# Crystals that contain gallium: computed density and mean nearest-neighbour distance

We calculate the density and mean nearest-neighbour distance of 16 crystals that contain gallium with PET-OMat-S+D3(BJ), using UPET 0.3.1, and collect the results in the table below. We take the mean atomic mass directly from the formula, not from the calculations.

```
crystal,structure,density (g/cm³),mean nearest-neighbour distance (Å),mean atomic mass (u)
GaPO4,I-4,3.09,1.60,27.45
GaAl3N4,P3m1,4.02,1.90,25.84
Al2GaInN4,P-42m,5.14,1.95,36.82
Li3Al2GaO6,C2/m,4.02,1.96,20.04
AlGaIn2N4,P1,5.98,1.97,47.80
AlGa2In3N6,P31m,6.15,1.97,49.58
ScGaN2,P3m1,4.58,1.99,35.67
Ga2TeS2,I4_1md,4.40,2.35,66.23
GaAlP2,P-4m2,3.26,2.36,39.66
AlGaCdSe4,I-4,4.90,2.45,75.00
Al2Ga3InAs6,C2,4.83,2.47,68.96
Ga4SbAs3,Cmc2_1,5.33,2.48,78.18
Ga4SbAs3,P-43m,5.32,2.50,78.18
Ga2TeSe,R3m,5.32,2.52,86.50
Ga4Te3Se,Pm,5.39,2.54,92.58
Ga2In2Sb3As,Pm,5.55,2.61,101.16
```

The largest value of the mean nearest-neighbour distance belongs to Ga2In2Sb3As (2.61 Å) and the smallest to GaPO4 (1.60 Å). In most cases a larger mean nearest-neighbour distance comes with a higher mean atomic mass. A case that does not fit is the comparison of Li3Al2GaO6 (mean nearest-neighbour distance 1.96 Å, mean atomic mass 20.04 u) with GaPO4 (mean nearest-neighbour distance 1.60 Å, mean atomic mass 27.45 u), where the larger mean nearest-neighbour distance is accompanied by a lower mean atomic mass.